### Minimum direct gap and mean nearest-neighbour distance of sheets that contain indium

For 16 sheets that contain indium, the table gives the minimum direct gap and mean nearest-neighbour distance as calculated with r2SCAN+D3(BJ) in GPAW.

| crystal | form | minimum direct gap (eV) | mean nearest-neighbour distance (Å) |
|---|---|---|---|
| InSbTe2Se | 2 layers | 0.481 | 2.918 |
| In2Se3 | single layer | 1.011 | 2.700 |
| GaInTe2 | 2 layers | 1.352 | 2.677 |
| InTe | 2 layers | 1.510 | 2.807 |
| GaInTeSe | turned 180°, Te over In | 1.541 | 2.628 |
| GaInSe2 | turned 180°, Se over a hollow | 1.548 | 2.554 |
| GaIn5Se6 | 2 layers | 1.562 | 2.591 |
| In2Te5 | single layer | 1.590 | 2.805 |
| Ga5InTe6 | 2 layers | 1.672 | 2.572 |
| GaInSeS | parallel, Se over a hollow | 1.728 | 2.491 |
| In2SeS | parallel, S over Se | 1.790 | 2.581 |
| Ga3InSe4 | 2 layers | 1.821 | 2.476 |
| InS | 2 layers | 1.901 | 2.519 |
| Ga2In2Se3S | single layer | 2.302 | 2.509 |
| Ga2In2SeS3 | single layer | 2.497 | 2.394 |
| GaInS2 | single layer | 2.559 | 2.432 |

Crystals with a larger minimum direct gap mostly have a smaller mean nearest-neighbour distance. Not all crystals follow this. In2Te5 has a larger minimum direct gap than GaInTeSe (1.590 eV against 1.541 eV) but a larger mean nearest-neighbour distance (2.805 Å against 2.628 Å).

GaInS2 tops the table in minimum direct gap with 2.559 eV, while InSbTe2Se is at the bottom with 0.481 eV. Averaged over the 6 crystals that contain sulfur, the minimum direct gap is 2.130 eV. For the others it is 1.409 eV.